For 18 crystals of space group Cm I ran PET-OMat-S calculations in UPET 0.3.1. The table shows the resulting estimated Vickers hardness and bulk modulus.

```
crystal,estimated Vickers hardness (GPa),bulk modulus (GPa)
AlGa4InN6,14.68,160.18
AlGa3In2N6,13.14,149.25
Ga4In2AsN5,9.08,116.77
Si8GeSnC2,7.74,89.25
Si7Ge4Sn,7.47,71.60
GeSn3C2,7.11,78.63
SiGe8SnC2,7.09,70.98
AlGa2In2P5,6.03,69.19
Al3GaIn2P6,6.02,72.25
Si8GeSn2C,5.94,67.50
Ga3SbAsP,5.68,56.22
Al2Ga3SbAs3P,5.67,60.04
Ga4In2As3P3,5.52,61.29
Al2Ga2SbAs3,5.47,58.24
AlGa3Sb2P2,5.38,56.40
AlGa5Sb6,4.17,44.16
Al3In2Sb3As2,3.92,48.74
In6Sb5As,2.76,39.75
```

The bulk modulus ranges from 39.75 GPa for In6Sb5As up to 160.18 GPa for AlGa4InN6. I see a tendency for a higher estimated Vickers hardness to come with a higher bulk modulus, with a few entries that don't follow it. It doesn't hold for every pair. For SiGe8SnC2 I get an estimated Vickers hardness of 7.09 GPa and a bulk modulus of 70.98 GPa, for Al3GaIn2P6 an estimated Vickers hardness of 6.02 GPa and a bulk modulus of 72.25 GPa, so SiGe8SnC2 has the higher estimated Vickers hardness but its bulk modulus is lower. The 3 crystals that contain nitrogen have a mean bulk modulus of 142.07 GPa, the others one of 62.95 GPa.